Crystals of two elements: refractive index at 193 nm and reflectance at 589 nm

For 14 crystals of two elements we calculated the refractive index at 193 nm and reflectance at 589 nm with LDA, using GPAW, and collected the results in the table below.

```
crystal            refractive index at 193 nm  reflectance at 589 nm (%)
SiC (P3m1)                                4.0                         22
TaP (I4_1md)                              2.5                         47
FeSi2 (P4/mmm)                            2.4                         44
RuSi2 (P4/mmm)                            2.3                         37
TaAg (CsCl type)                          2.1                         55
SiSe2 (CdI2 type)                         1.9                         34
BeO (P4_2/mnm)                            1.9                          7
HgS (P6_3/mmc)                            1.7                         29
Y2Se3 (P-3m1)                             1.7                         34
SnTe (rock salt)                          1.5                         73
HgSe (P6_3/mmc)                           1.4                         34
MoSe2 (P6_3/mmc)                          1.3                         46
Ta2Cu3 (P4/nmm)                           1.3                         53
HgTe (P6_3/mmc)                           1.2                         42
```

Sorting by refractive index at 193 nm does not put the crystals in any recognisable order of reflectance at 589 nm. Of the crystals in the table, 4 contain silicon. Their refractive index at 193 nm averages 2.6, while the other crystals average 1.7. Of the crystals listed, SiC has the highest refractive index at 193 nm (4.0) and HgTe the lowest (1.2).